Below are 9 crystals that contain oxygen. Their formation energy, volume per atom and band gap on the k-point mesh come from calculations with PBE+U, run in VASP 6.6.1. Gaps under 0.1 eV are given as zero. One column needs no calculation at all. The mean atomic mass comes straight from the chemical formula.

| crystal | structure | mean atomic mass (u) | formation energy (eV/atom) | volume per atom (Å³) | gap on the k-point mesh (eV) |
|---|---|---|---|---|---|
| Gd3FeO6 | Cmc2_1 | 62 | -3.33 | 14.31 | 2.93 |
| Gd3Si2ClO8 | C2/c | 49 | -3.57 | 13.65 | 5.24 |
| Ba3V2ZnO9 | P-3m1 | 48 | -2.73 | 13.02 | 1.58 |
| Nb2Mn2PbO9 | Cmc2_1 | 46 | -2.38 | 13.57 | 0.00 |
| Sr3CoMo2O9 | Cmcm | 44 | -2.50 | 13.35 | 1.46 |
| Cs2FeP2O7 | Cc | 41 | -2.56 | 20.17 | 3.77 |
| AlInCo4O7 | P6_3/mmc | 38 | -1.83 | 11.92 | 0.96 |
| MnNi6O8 | Fm-3m | 36 | -1.38 | 9.89 | 2.26 |
| Mg2VMn2O8 | Pmn2_1 | 26 | -2.40 | 10.73 | 1.26 |

On the whole, a larger band gap on the k-point mesh goes with a lower formation energy in this table. A few crystals may not follow this. MnNi6O8 and Mg2VMn2O8 go against this tendency. MnNi6O8 has the larger band gap on the k-point mesh of the two (2.26 eV and 1.26 eV), but its formation energy of -1.38 eV/atom is higher than that of Mg2VMn2O8, which is -2.40 eV/atom.

Of all the crystals here, Gd3Si2ClO8 has the largest band gap on the k-point mesh, with 5.24 eV. The smallest band gap on the k-point mesh is found for Nb2Mn2PbO9, with 0.00 eV. Of the crystals in the table, 3 contain manganese. These have a mean band gap on the k-point mesh of 1.17 eV. The other crystals have a mean of 2.66 eV.